The defect formation energy, gap between filled and empty levels and maximum shift of a host atom given below for 12 point defects in crystals that contain silicon come from calculations with PBEsol in VASP 6.6.1.

```
crystal     crystal structure                                                                     defect  defect formation energy (eV)  gap between filled and empty levels (eV)  max. shift of a host atom (Å)
SiC                       R3m                                 Si vacancy (site 4 of 5), cell of 39 atoms                          7.27                                     0.459                          0.320
Si7SnC8                    Cm                                 Si vacancy (site 3 of 7), cell of 31 atoms                          7.00                                     0.063                          0.781
Si3SnO8                    C2                                  O vacancy (site 3 of 4), cell of 23 atoms                          3.58                                     3.800                          0.458
Si2GeSn3N8                 Pm                          Sn-on-Si antisite (site 2 of 2), cell of 28 atoms                          3.33                                     1.075                          0.314
Ge2SiN4                    Cc                                          Li interstitial, cell of 29 atoms                          2.80                                     0.000                          0.235
Si4SnC5                   I-4                                        Sn-on-Si antisite, cell of 30 atoms                          2.68                                     1.493                          0.215
W2MoSi6                  C222                                                W vacancy, cell of 35 atoms                          2.45                                     0.000                          0.128
Si                       Cmcm  H interstitial, +1% biaxial strain in the (11-20) plane, cell of 33 atoms                          1.31                                     0.000                          0.445
Co4Si3Ge                   R3                                        Ge-on-Si antisite, cell of 32 atoms                          0.93                                     0.000                          0.039
WMoSi4                     P2                           W-on-Mo antisite (site 2 of 3), cell of 36 atoms                          0.60                                     0.016                          0.008
ZnCu2SiSe4                I-4                                        Zn-on-Si antisite, cell of 32 atoms                          0.34                                     0.000                          0.110
Si13Ge                     Cm                         Ge-on-Si antisite (site 1 of 13), cell of 42 atoms                          0.00                                     0.472                          0.038
```

At one end of the range sits the Si vacancy in Si7SnC8, whose maximum shift of a host atom is 0.781 Å, and at the other end sits the W-on-Mo antisite in WMoSi4, with 0.008 Å. As a rule, though not in every case, the crystals with a higher defect formation energy are also those with a larger maximum shift of a host atom.

The Li interstitial in Ge2SiN4 and the H interstitial in Si run against this tendency. Although the defect formation energy of the Li interstitial in Ge2SiN4 is higher, 2.80 eV as against 1.31 eV, its maximum shift of a host atom (0.235 Å) is smaller than that of the H interstitial in Si (0.445 Å). The mean maximum shift of a host atom is 0.442 Å among the 4 crystals that contain tin and 0.165 Å among those that do not.

All defects are taken as neutral, with energies referred to atoms exchanged with the pure elements.